Calculated formation energy and mean nearest-neighbour distance of crystals of space group Imm2

For 11 crystals of space group Imm2, we collect here the formation energy and mean nearest-neighbour distance as obtained from vdW-DF-cx calculations carried out in SIESTA. The mean atomic mass is not a result of the calculations but follows directly from the chemical formula.

```
crystal     formation energy (eV/atom)  mean nearest-neighbour distance (Å)  mean atomic mass (u)
ZnCd2SeS2                      -0.6813                                 2.44                    72
CuSi2P3                        -0.1781                                 2.25                    35
AuSi2P3                        -0.0896                                 2.28                    58
ZrHf2Ti2N5                     -2.1577                                 2.18                    61
AgSi2P3                        -0.0837                                 2.28                    43
MgHg4Te5                       -0.2534                                 2.80                   146
ZnSn2SeS2                      -0.3990                                 2.51                    74
ZnHg2SeS2                      -0.4316                                 2.45                   102
GeBi2Te2S2                     -0.1956                                 2.70                   116
ZnHg4Te5                       -0.1401                                 2.74                   151
BeHg4Te5                       -0.1235                                 2.67                   145
```

Of all entries, MgHg4Te5 shows the largest mean nearest-neighbour distance and ZrHf2Ti2N5 the smallest. On the whole, the mean atomic mass is higher where the mean nearest-neighbour distance is larger, although the trend is not strict. Not every pair follows this pattern. Although AgSi2P3 has a larger mean nearest-neighbour distance than ZrHf2Ti2N5, 2.28 Å versus 2.18 Å, its mean atomic mass of 43 u is lower than that of ZrHf2Ti2N5, which is 61 u.